### Calculated minimum optical phonon frequency and volume per atom of crystals that contain cadmium

We computed the minimum optical phonon frequency and volume per atom of 10 crystals that contain cadmium with PBEsol in VASP 6.6.1. The values are listed below.

\begin{tabular}{lrrr}
\hline
crystal & structure & min. optical phonon at Γ (cm⁻¹) & volume per atom (Å³) \\
\hline
TiCdAsP & R3m & 48 & 24.16 \\
CdSnO3 & C2/m & -84 & 13.97 \\
CaCdAsI & P-6m2 & -62 & 33.52 \\
ZnCd3Te3Se & R3m & 23 & 31.09 \\
Cd2TeS & P4/mmm & -56 & 23.65 \\
Mg2Cd & antifluorite & 176 & 24.63 \\
SrZnCdAs2 & P3m1 & 57 & 23.59 \\
Li2CdSi & Heusler & 126 & 15.31 \\
CdSnS2 & R-3m & 71 & 21.79 \\
CdSi2 & R-3m & 48 & 19.96 \\
\hline
\end{tabular}

We find no clear connection between the volume per atom and the minimum optical phonon frequency for these crystals. Although the volume per atom of Cd2TeS (23.65 Å³) is close to that of SrZnCdAs2 (23.59 Å³), the two differ clearly in minimum optical phonon frequency, with −56 cm⁻¹ and 57 cm⁻¹.

As is common practice, imaginary frequencies are listed here as negative numbers. Wherever such a value appears, the structure should be regarded as unstable in this form.